Properties of crystals of the WC type: density of states near the Fermi level, maximum zone-centre phonon frequency without LO shift, density and lattice parameter a

For 11 crystals of the WC type, the density of states near the Fermi level, maximum zone-centre phonon frequency without LO shift, density and lattice parameter a were calculated with PBEsol, using VASP, and are collected in the table.

| crystal | DOS within 0.2 eV of the Fermi level (states/eV per atom) | max. phonon at Γ, no LO shift (cm⁻¹) | density (g/cm³) | a (Å) |
|---|---|---|---|---|
| HgPb | 0.4 | 90.3 | 12.635 | 3.429 |
| ZnHg | 0.3 | 160.8 | 11.607 | 3.241 |
| RuW | 0.8 | 170.2 | 16.253 | 2.756 |
| AgPd | 0.5 | 205.4 | 11.486 | 2.783 |
| PtMo | 0.8 | 218.3 | 16.121 | 2.779 |
| AlAg | 0.2 | 261.8 | 6.923 | 2.922 |
| LiMg | 0.5 | 313.1 | 1.237 | 3.102 |
| HfS | 0.1 | 323.6 | 10.538 | 3.353 |
| ZrS | 0.1 | 329.9 | 5.918 | 3.413 |
| TiS | 0.2 | 388.2 | 4.635 | 3.221 |
| TiC | 0.2 | 426.9 | 4.726 | 3.013 |

Crystals with a larger lattice parameter a mostly have a lower density of states near the Fermi level. An exception is seen for HgPb and AlAg: HgPb has the larger lattice parameter a of the two (3.429 Å against 2.922 Å), yet its density of states near the Fermi level is higher (0.4 states/eV per atom against 0.2 states/eV per atom).

A further exception is given by ZnHg and TiC: the lattice parameter a of ZnHg is larger (3.241 Å against 3.013 Å), yet its density of states near the Fermi level is higher (0.3 states/eV per atom against 0.2 states/eV per atom). No monotonic trend in lattice parameter a is found down the group in the series TiS 3.221 Å, ZrS 3.413 Å, HfS 3.353 Å, in which only one element is varied.